Calculated mean nearest-neighbour distance, density and formation energy for crystals that contain aluminium

This table covers 8 crystals that contain aluminium and gives mean nearest-neighbour distance, density and formation energy for each. The values come from PET-OMat-S calculations run in UPET.

```
crystal            mean nearest-neighbour distance (Å)  density (g/cm³)  formation energy (eV/atom)
AlGa2N3 (P6_3mc)                                1.9337            5.072                     -0.8281
Al2GaInN4 (Pm)                                  1.9355            5.036                     -0.7961
Al3InAsP3 (Pmm2)                                2.4281            3.312                     -0.4826
Al2NiCu (Heusler)                               2.5334            5.844                     -0.4389
Al2CoCu (P2_1)                                  2.4171            5.768                     -0.3708
Hf6AlSn (Pm-3)                                  2.8309           11.894                     -0.1791
MnAlInCu (P4mm)                                 2.6503            7.128                     -0.0437
InAlSb2 (Cm)                                    2.8916            6.123                      0.0403
```

The formation energy ranges from -0.8281 eV/atom for AlGa2N3 to 0.0403 eV/atom for InAlSb2. Sort the rows by formation energy, and the mean nearest-neighbour distance mostly rises along with it. Exceptions exist. Take Al2CoCu: its formation energy, -0.3708 eV/atom, is higher than that of Al3InAsP3, -0.4826 eV/atom. Yet its mean nearest-neighbour distance, 2.4171 Å, is smaller than that of Al3InAsP3, 2.4281 Å.